Table of band gaps for crystals with the half-Heusler structure

Calculated data: band gaps of 8 crystals with the half-Heusler structure. Method: WC. Program: FLEUR. Relaxation of the structures was done earlier, with PBE. Mean atomic mass comes from the formula alone, not from the calculations.

| crystal | band gap (eV) | mean atomic mass (u) |
|---|---|---|
| ZrCoP | 1.28 | 60.4 |
| LiZnP | 1.21 | 34.4 |
| ZrCoAs | 1.20 | 75.0 |
| TiCoSb | 1.06 | 76.2 |
| ZrCoSb | 1.05 | 90.6 |
| ZrCoBi | 0.98 | 119.7 |
| LiMgBi | 0.00 | 80.1 |
| MnNiSb | 0.00 | 78.5 |

For ZrCoP 1.28 eV, ZrCoAs 1.20 eV, ZrCoSb 1.05 eV, ZrCoBi 0.98 eV, only one element differs, going down its group. Each step lowers the band gap. Band gap and mean atomic mass tend to move in opposite directions. Where the band gap is larger, the mean atomic mass is mostly lower. ZrCoSb goes against this: its band gap is larger than that of MnNiSb (1.05 eV against 0.00 eV), yet its mean atomic mass is higher (90.6 u against 78.5 u). LiZnP and ZrCoAs have nearly the same band gap, 1.21 eV and 1.20 eV. Their mean atomic mass differs clearly: 34.4 u for LiZnP, 75.0 u for ZrCoAs. The mean band gap is 1.11 eV over the 5 crystals that contain cobalt. Over the others it is 0.40 eV.

Band gaps here are from WC, which usually underestimates them.